**Values of mean nearest-neighbour distance and ionisation energy in sheets that contain oxygen**

This table covers 9 sheets that contain oxygen. Their mean nearest-neighbour distance and ionisation energy were obtained from calculations with PBE+D3(BJ) in VASP 6.6.1.

| crystal | form | mean nearest-neighbour distance (Å) | ionisation energy (eV) |
|---|---|---|---|
| SnPbO2 | 4 layers | 2.280 | 4.7 |
| ZnSn2O3 | single layer | 2.107 | 5.2 |
| YIO | 3 layers | 2.613 | 6.2 |
| SbBrO | 2 layers | 2.546 | 6.6 |
| PtO2 | parallel, O over a deeper O | 2.046 | 7.0 |
| NiO2 | 2 layers | 1.880 | 8.0 |
| IO3 | single layer | 1.870 | 8.1 |
| TaVO5 | 2 layers | 1.794 | 8.6 |
| V2O5 | 2 layers | 1.702 | 8.8 |

In most pairs of crystals, the one whose ionisation energy is higher has the smaller mean nearest-neighbour distance. One departure from the trend concerns YIO and SnPbO2. The ionisation energy is 6.2 eV for YIO and 4.7 eV for SnPbO2, while the mean nearest-neighbour distance is 2.613 Å and 2.280 Å respectively, so the mean nearest-neighbour distance of YIO is larger. SbBrO is a further exception when compared with ZnSn2O3. Its ionisation energy is higher, 6.6 eV versus 5.2 eV, but its mean nearest-neighbour distance is larger, 2.546 Å versus 2.107 Å.